### Elastic constants C13 of crystals that contain silicon

Calculations with MACE-MPA-0 in MACE gave the elastic constants C13 of 12 crystals that contain silicon, which are listed in the table. The mean atomic mass was worked out from the formula and was not part of the computed results.

```
crystal     structure  mean atomic mass (u)  C13 (GPa)
NbSiO4           R-3m                    31     245.48
Ni2RuSi6        P-3m1                    43     134.33
CoNi3SiGe        P3m1                    56     101.52
LaAlPt2Si      P4/nmm                   117      87.22
MgHfSi       P6_3/mmc                    77      81.85
Zr3Si3N8          P-6                    34      72.09
TaNbSiC        P4/mmm                    78      71.65
SnSiO4          P-3m1                    35      69.98
Si3C13           P3m1                    15      56.98
HgSiAsN          P3m1                    79      51.71
MgAg2SiSe4        I-4                    73      39.83
CaMgSi2O6         R-3                    22      25.18
```

The mean atomic mass and the elastic constant C13 showed no clear relation in this table. The mean elastic constant C13 was 48.95 GPa for the 3 crystals that contain magnesium and 99.00 GPa for the rest. The elastic constant C13 was highest for NbSiO4 and lowest for CaMgSi2O6, with values of 245.48 GPa and 25.18 GPa.